### Table of calculated maximum zone-centre phonon frequency without LO shift, Debye temperature and lattice parameter a: crystals of the Cu3Au type

The following table gives the maximum zone-centre phonon frequency without LO shift, Debye temperature and lattice parameter a of 10 crystals of the Cu3Au type, as calculated in UPET 0.3.1 with PET-OMAD-S.

```
crystal,"max. phonon at Γ, no LO shift (cm⁻¹)",elastic Debye temperature (K),a (Å)
LuTl3,98.2,97.4,4.660
LuIn3,135.7,170.7,4.529
LuGa3,180.0,246.5,4.147
ScIn3,185.2,225.9,4.447
TaRu3,215.4,407.6,3.851
Cu3Au,218.1,281.0,3.711
NaGe3,234.6,242.2,4.217
NaZn3,234.8,265.0,4.062
LuAl3,255.8,379.6,4.155
VZn3,275.9,417.1,3.759
```

In most cases, a higher Debye temperature goes together with a smaller lattice parameter a. Compare TaRu3 and Cu3Au: the Debye temperature is higher for TaRu3 (407.6 K as opposed to 281.0 K), yet the lattice parameter a of TaRu3 is larger, at 3.851 Å against 3.711 Å.